### Computed mean nearest-neighbour distance and band gap of crystals of space group C2/m that contain oxygen

The table lists the mean nearest-neighbour distance and band gap of 15 crystals of space group C2/m that contain oxygen, which we calculate with PBEsol in VASP 6.6.1. The formula fixes the mean atomic mass, so this column is not a calculated result. We expect the band gaps calculated with PBEsol to be smaller than measured values in most cases. We do not establish here that all of these crystals can be made. Some of them exist only on paper.

| crystal | mean atomic mass (u) | mean nearest-neighbour distance (Å) | band gap (eV) |
|---|---|---|---|
| BaCO3 | 39 | 1.57 | 4.24 |
| AlFeAs2O6 | 33 | 1.85 | 0.00 |
| Al3GaCu4O8 | 33 | 1.87 | 1.69 |
| Sc2GaCu3O6 | 37 | 1.89 | 2.08 |
| Cr3SnO8 | 34 | 1.90 | 0.00 |
| ZrV3O8 | 31 | 1.92 | 0.00 |
| NbNO | 41 | 1.93 | 1.72 |
| HfW3O8 | 72 | 1.99 | 0.00 |
| HfTi2TaO8 | 49 | 1.99 | 0.00 |
| Co2AuBiO4 | 73 | 2.01 | 0.00 |
| Mg4HfSnO8 | 37 | 2.02 | 3.05 |
| Y4SiO8 | 39 | 2.02 | 3.45 |
| CoNiO2 | 37 | 2.06 | 0.00 |
| Sr2PtTeO6 | 59 | 2.06 | 1.93 |
| LaInAu2O4 | 89 | 2.07 | 1.36 |

We find no clear connection between the mean atomic mass and the band gap here.